Table entries give the mean nearest-neighbour distance, minimum optical phonon frequency and density for 12 crystals of four elements. These values come from PET-MAD-S 1.6 calculations carried out in UPET. The column of mean atomic masses is derived from the formula, not from the calculations.

| crystal | structure | mean nearest-neighbour distance (Å) | min. optical phonon at Γ (cm⁻¹) | density (g/cm³) | mean atomic mass (u) |
|---|---|---|---|---|---|
| Y3Sc3AlN7 | Cm | 2.204 | 116.1 | 5.004 | 37.6 |
| AlGaIn2N4 | P2_1 | 1.963 | 104.1 | 6.095 | 47.8 |
| Al2InAsP2 | Imm2 | 2.428 | 74.8 | 3.687 | 50.9 |
| ZrTiSiGe | Pmm2 | 2.637 | 64.6 | 5.815 | 60.0 |
| CaMgAsI | Pmm2 | 2.730 | 45.3 | 3.043 | 66.6 |
| ZrSnSe2S2 | Cm | 2.613 | 42.3 | 4.689 | 72.0 |
| Al2Ga3Sb3As2 | R3m | 2.545 | 38.8 | 4.893 | 77.8 |
| Cu2HgSiSe4 | I-4 | 2.387 | 37.3 | 6.146 | 84.0 |
| MgInS2I | P2/m | 2.587 | 36.2 | 4.079 | 66.0 |
| GeSb2Te2Se2 | R3m | 2.883 | -31.9 | 6.350 | 104.2 |
| Ti4Mo2CN | P-3m1 | 2.284 | -48.2 | 6.394 | 51.2 |
| ScPb2BiS6 | Fm-3m | 2.704 | -167.4 | 5.574 | 86.1 |

The minimum optical phonon frequency ranges from -167.4 cm⁻¹ for ScPb2BiS6 to 116.1 cm⁻¹ for Y3Sc3AlN7. Crystals with a higher mean atomic mass tend to have a lower minimum optical phonon frequency. The tendency does not hold for ZrSnSe2S2 and Ti4Mo2CN. Of the two, ZrSnSe2S2 has the higher mean atomic mass, at 72.0 u compared with 51.2 u. Its minimum optical phonon frequency, however, is higher: 42.3 cm⁻¹ compared with -48.2 cm⁻¹.

A negative value in this table denotes an imaginary phonon frequency. An imaginary frequency indicates that the structure is not stable in this form. Not all of these crystals are necessarily possible to make. Calculations of this kind cannot show this, and some crystals exist only on paper.